The table lists the calculated work function and density of states near the Fermi level of 11 films that contain aluminium, obtained at the PBE+rVV10L level with VASP. The atomic positions and cells came from an earlier relaxation with PBE.

| crystal | crystal structure | film | work function (eV) | DOS within 0.2 eV of the Fermi level (states/eV per atom) |
|---|---|---|---|---|
| MgAl(11-20) | R-3m | 9.2 Å | 3.60 | 0.41 |
| Al2Cu2Pt(001) | – | 13 Å, Cu at the surface | 3.88 | 0.30 |
| Zr3Al(111) | – | 8 Å, Al at the surface | 4.13 | 1.81 |
| Zr9AlCd2(111) | – | 8 Å, Cd at the surface | 4.14 | 1.46 |
| Zr9AlTl2(111) | – | 8 Å, Tl at the surface | 4.18 | 1.70 |
| Mg2Zr9Al(111) | – | 8 Å, Mg at the surface | 4.19 | 1.58 |
| Al4CuRu(100) | P4/nmm | 8.3 Å | 4.21 | 0.40 |
| AlCo(001) | P2_13 | 9.2 Å | 4.59 | 1.21 |
| AlFe(110) | CsCl type | 6.1 Å | 4.78 | 1.27 |
| Al2CuIr(110) | Cmme | 10.8 Å | 4.80 | 0.32 |
| Al2NiPt(100) | Pmn2_1 | 8.3 Å | 4.82 | 0.45 |

The highest density of states near the Fermi level belonged to Zr3Al(111) (1.81 states/eV per atom), the lowest to Al2Cu2Pt(001) (0.30 states/eV per atom). Across these crystals, the density of states near the Fermi level and the work function appeared to vary independently.